**A table of computed electron affinity, ionisation energy and band gap for films that contain titanium**

Using PBE in SIESTA, we computed the electron affinity, ionisation energy and band gap of 6 films that contain titanium. The table summarizes these results. We used structures relaxed previously with LDA.

```json
[
  {"crystal": "Ti3O5(001)", "crystal structure": "Cmcm", "film": "4.9 Å", "electron affinity (eV)": 3.7, "ionisation energy (eV)": 4.50, "band gap (eV)": 0.816},
  {"crystal": "TiO2(001)", "crystal structure": "–", "film": "9 Å, O at the surface", "electron affinity (eV)": 3.6, "ionisation energy (eV)": 6.12, "band gap (eV)": 2.494},
  {"crystal": "Ti3S2O4(001)", "crystal structure": "–", "film": "9 Å, S at the surface", "electron affinity (eV)": 5.4, "ionisation energy (eV)": 5.96, "band gap (eV)": 0.518},
  {"crystal": "HfTiO4(100)", "crystal structure": "P-42_1m", "film": "7.0 Å", "electron affinity (eV)": 4.7, "ionisation energy (eV)": 7.35, "band gap (eV)": 2.689},
  {"crystal": "ZrTiO4(100)", "crystal structure": "P2_1", "film": "9.7 Å", "electron affinity (eV)": 4.4, "ionisation energy (eV)": 7.01, "band gap (eV)": 2.563},
  {"crystal": "Ti2Ni2SiGe(100)", "crystal structure": "Pmn2_1", "film": "3.6 Å", "electron affinity (eV)": 4.1, "ionisation energy (eV)": 4.23, "band gap (eV)": 0.174}
]
```

We observe a positive trend between the band gap and the ionisation energy. Exceptions may occur. Ti3O5(001) and Ti3S2O4(001) run against this trend. Ti3O5(001) has the larger band gap (0.816 eV against 0.518 eV). Yet its ionisation energy is lower (4.50 eV against 5.96 eV). Among these crystals, the ionisation energy is highest for HfTiO4(100) (7.35 eV). It is lowest for Ti2Ni2SiGe(100) (4.23 eV).